## Crystals that contain aluminium: electronic permittivity, effective electron mass and mean nearest-neighbour distance from calculations

Let's start with the table. It holds the electronic permittivity, effective electron mass and mean nearest-neighbour distance of 10 crystals that contain aluminium, all computed with r2SCAN+D3(BJ) in the unnamed code.

| crystal | electronic relative permittivity | electron mass (mₑ) | mean nearest-neighbour distance (Å) |
|---|---|---|---|
| Zn2AlAgSe4 (I-42m) | 6.34 | 0.144 | 2.431 |
| Zn2AlAgSe2S2 (Fmm2) | 5.87 | 0.186 | 2.343 |
| AlGaInN3 (Cc) | 5.46 | 0.209 | 1.937 |
| Al2CuAgS4 (I-42m) | 5.67 | 0.251 | 2.301 |
| Mg2AlAgS4 (I-42m) | 4.46 | 0.263 | 2.334 |
| CaMgAlAgS4 (I-4) | 4.40 | 0.278 | 2.373 |
| Al3AsP2 (P3m1) | 7.58 | 0.322 | 2.375 |
| YAl3O6 (R3) | 3.48 | 0.478 | 1.898 |
| AlGaAg2O4 (P-3m1) | 5.45 | 0.613 | 1.987 |
| LaYAl2O6 (R32) | 4.17 | 1.163 | 1.983 |

Of all the crystals here, Al3AsP2 has the highest electronic permittivity, at 7.58, and YAl3O6 has the lowest, at 3.48. The mean nearest-neighbour distance and the electronic permittivity mostly go up together here. Where the mean nearest-neighbour distance is larger, the electronic permittivity is usually higher too. One pair that breaks the pattern is CaMgAlAgS4 and AlGaInN3. The mean nearest-neighbour distance of CaMgAlAgS4 is 2.373 Å and that of AlGaInN3 is 1.937 Å, yet the electronic permittivity of CaMgAlAgS4, 4.40, is lower than the 5.46 of AlGaInN3. For CaMgAlAgS4 and Al3AsP2 the mean nearest-neighbour distance is almost equal, 2.373 Å versus 2.375 Å. The electronic permittivity is not: 4.40 versus 7.58.